## A computational survey of shear modulus, elastic constant C33, bulk modulus and formation energy in crystals of space group P6_3/mmc

Here I report calculated shear modulus, elastic constant C33, bulk modulus and formation energy for 12 crystals of space group P6_3/mmc. All values come from SevenNet-0 calculations carried out in SevenNet.

| crystal | shear modulus (GPa) | C33 (GPa) | bulk modulus (GPa) | formation energy (eV/atom) |
|---|---|---|---|---|
| CaAuAs | 12.6 | 55 | 57.04 | −0.88 |
| Cu2AuSn3 | 16.0 | 110 | 76.62 | −0.10 |
| Zr2SeC | 69.1 | 273 | 133.85 | −1.21 |
| CrMo2N | 27.1 | 502 | 269.39 | −0.18 |
| Ti2GaCo3 | 41.6 | 277 | 187.07 | −0.45 |
| Hf2GaC | 50.5 | 177 | 123.07 | −0.79 |
| MoB2 | 118.7 | 554 | 309.34 | −0.52 |
| MnHI | 12.3 | 108 | 24.13 | −0.09 |
| MnNi2Sb | 4.9 | 126 | 118.70 | −0.11 |
| Zr2GaC | 42.1 | 175 | 120.36 | −0.76 |
| AlInS3 | 21.9 | 133 | 76.30 | −0.74 |
| InCuO2 | 28.2 | 296 | 127.30 | −1.18 |

Crystals with a higher bulk modulus tend to have a higher elastic constant C33 as well. An exception is found for CaAuAs and MnHI: the bulk modulus of CaAuAs is higher (57.04 GPa against 24.13 GPa), yet its elastic constant C33 is lower (55 GPa against 108 GPa). MoB2 shows the highest elastic constant C33 in the table, 554 GPa, while CaAuAs shows the lowest, 55 GPa.